**Crystals of four elements: elastic constant C33 and transverse speed of sound**

Listed below are 13 crystals of four elements together with their elastic constant C33 and transverse speed of sound. These values were obtained from calculations with SevenNet-l3i5 performed in SevenNet.

| crystal | structure | C33 (GPa) | transverse speed of sound (km/s) |
|---|---|---|---|
| MgHg4Te4Se | I-4 | 45.16 | 1.349 |
| TaGeSnC | P3m1 | 167.46 | 1.557 |
| GaInCdSe4 | I-4 | 43.45 | 1.746 |
| Zn5Hg2TeS6 | R3m | 105.70 | 1.848 |
| Zn3TeSeS | P3m1 | 102.12 | 1.925 |
| MnCoCu3Pd3 | P-4m2 | 182.72 | 2.159 |
| Al5Ni2Cu2Pt | P3m1 | 212.05 | 2.363 |
| La2HSe2F | P-6m2 | 113.27 | 2.526 |
| Cd2GeSnO6 | R3 | 178.24 | 3.132 |
| ZrTiGe2O6 | P4/mmm | 297.12 | 3.540 |
| Si3GeSn2C4 | R3m | 294.14 | 3.664 |
| Hf2TiC2N | P-3m1 | 432.07 | 3.758 |
| Ba2AlSbO6 | P4/mmm | 203.59 | 3.903 |

On the whole, the transverse speed of sound increased with the elastic constant C33, so that crystals with a higher elastic constant C33 mostly had a higher transverse speed of sound. A comparison of TaGeSnC and Zn3TeSeS gave a contrary result: TaGeSnC had a higher elastic constant C33 (167.46 GPa, against 102.12 GPa for Zn3TeSeS), but its transverse speed of sound was lower (1.557 km/s, against 1.925 km/s). Of the crystals in the table, Hf2TiC2N had the highest elastic constant C33, at 432.07 GPa, and GaInCdSe4 the lowest, at 43.45 GPa.